Listed here are the effective electron mass, effective hole mass and band gap of 15 crystals that contain silicon, as obtained from PBE calculations run in SIESTA. Before these calculations, all structures were relaxed with PBEsol. The mean atomic mass in the table is not a result of the calculations. It follows directly from the formula.

```
crystal       structure  electron mass (mₑ)  mean atomic mass (u)  hole mass (mₑ)  band gap (eV)
TiSiGeN4             Pm               1.362                 29.23           1.123           1.87
HfSi6C7             R3m               0.975                 30.79           0.956           1.01
HfSi3O8            C2/m               0.858                 32.56           1.520           3.40
HfSi2GeO8          P3m1               0.692                 36.27           1.742           4.11
ScGaSi2O7            C2               0.665                 25.71           2.215           4.17
ZrSiC2              R3m               0.475                 35.83           0.737           0.98
Hg6Si2O7           C2/m               0.474                 91.45           0.674           1.50
Si3SnO8            P2/m               0.441                 27.58           1.353           2.85
ZrHfSiGeO8         Imm2               0.426                 41.54           1.665           1.36
Si2P2S           Cmc2_1               0.346                 30.04           0.449           1.33
SrSi2PbO6        P4/mmm               0.326                 44.70           0.685           1.71
Si5GeC6              Cm               0.300                 23.76           0.478           1.36
Mg4Si2GeSnN8         P1               0.289                 28.55           1.661           2.82
SnSiO4             Cmmm               0.286                 35.13           1.384           1.95
Mg2SiSnN4            Pc               0.261                 31.43           1.892           2.37
```

Knowing the band gap of a crystal in this table tells little about its effective electron mass. Of the crystals in the table, TiSiGeN4 has the largest effective electron mass (1.362 mₑ) and Mg2SiSnN4 the smallest (0.261 mₑ).